This entry collects 7 crystals that contain sulfur. For each one, the volume per atom and linear thermal expansion coefficient at 300 K were calculated with PBEsol, and the runs were done in VASP.

```json
[
  {"crystal": "CsBiS2", "structure": "R-3m", "volume per atom (Å³)": 29.7, "linear thermal expansion at 300 K (×10⁻⁶/K)": 18.27},
  {"crystal": "CsK2La3S6", "structure": "C2/m", "volume per atom (Å³)": 29.6, "linear thermal expansion at 300 K (×10⁻⁶/K)": 15.22},
  {"crystal": "Sr3CaS4", "structure": "Pm-3m", "volume per atom (Å³)": 25.7, "linear thermal expansion at 300 K (×10⁻⁶/K)": 13.91},
  {"crystal": "Hf4SiGe3S4", "structure": "I-42m", "volume per atom (Å³)": 16.7, "linear thermal expansion at 300 K (×10⁻⁶/K)": 8.65},
  {"crystal": "CdHgSeS", "structure": "P3m1", "volume per atom (Å³)": 26.9, "linear thermal expansion at 300 K (×10⁻⁶/K)": 3.55},
  {"crystal": "Pt4TeS3", "structure": "I-42m", "volume per atom (Å³)": 20.2, "linear thermal expansion at 300 K (×10⁻⁶/K)": 2.55},
  {"crystal": "CdHg3S4", "structure": "Cm", "volume per atom (Å³)": 25.4, "linear thermal expansion at 300 K (×10⁻⁶/K)": 1.96}
]
```

At 29.7 Å³, CsBiS2 tops the table in volume per atom, while Hf4SiGe3S4 sits at the bottom with 16.7 Å³. By and large, the volume per atom and the linear thermal expansion coefficient at 300 K rise together here: where the volume per atom is larger, the linear thermal expansion coefficient at 300 K is usually larger too. There are exceptions, CdHg3S4 among them. Its volume per atom (25.4 Å³) is larger than that of Hf4SiGe3S4 (16.7 Å³), while its linear thermal expansion coefficient at 300 K (1.96 ×10⁻⁶/K) is smaller than that of Hf4SiGe3S4 (8.65 ×10⁻⁶/K). Sr3CaS4 and CdHg3S4 are almost equal in volume per atom, at 25.7 Å³ and 25.4 Å³. In linear thermal expansion coefficient at 300 K they are clearly apart, at 13.91 ×10⁻⁶/K and 1.96 ×10⁻⁶/K.